**Calculated maximum gap near the Fermi level and change in volume per atom for point defects in crystals that contain titanium**

The table below lists the maximum gap near the Fermi level and change in volume per atom of 9 point defects in crystals that contain titanium, all calculated with PBEsol in VASP.

| crystal | crystal structure | defect | max. gap near the Fermi level (eV) | change in volume (%) |
|---|---|---|---|---|
| TiPtSn | half-Heusler | La-doped, cell of 24 atoms | 0.7 | 4.09 |
| TiSn3S8 | R-3m | 6.25% I | 0.3 | 3.50 |
| HfTiSi2C4 | P3m1 | In-doped, cell of 32 atoms | 0.7 | 2.86 |
| SrTiO3 | cubic perovskite | Sc-doped, cell of 40 atoms | 1.9 | 1.85 |
| BaSrTi2O6 | P4mm | 16.7% N | 0.9 | 1.44 |
| ZrTiO4 | I-4m2 | Pd-doped, cell of 30 atoms | 1.4 | 0.52 |
| ZrHfTi2O8 | Cm | 16.7% Pd | 1.6 | 0.50 |
| TiMnO3 | R3c | Mg-doped, cell of 40 atoms | 0.8 | −0.19 |
| Ti3SiO8 | P-4m2 | H-doped, cell of 24 atoms | 3.3 | −0.39 |

Broadly speaking, crystals whose change in volume per atom is larger mostly have a smaller maximum gap near the Fermi level. Comparing Sc-doped SrTiO3 and Mg-doped TiMnO3 shows an exception. The change in volume per atom is larger for Sc-doped SrTiO3 (1.85 %) than for Mg-doped TiMnO3 (−0.19 %). The maximum gap near the Fermi level, however, is larger for Sc-doped SrTiO3 (1.9 eV) than for Mg-doped TiMnO3 (0.8 eV).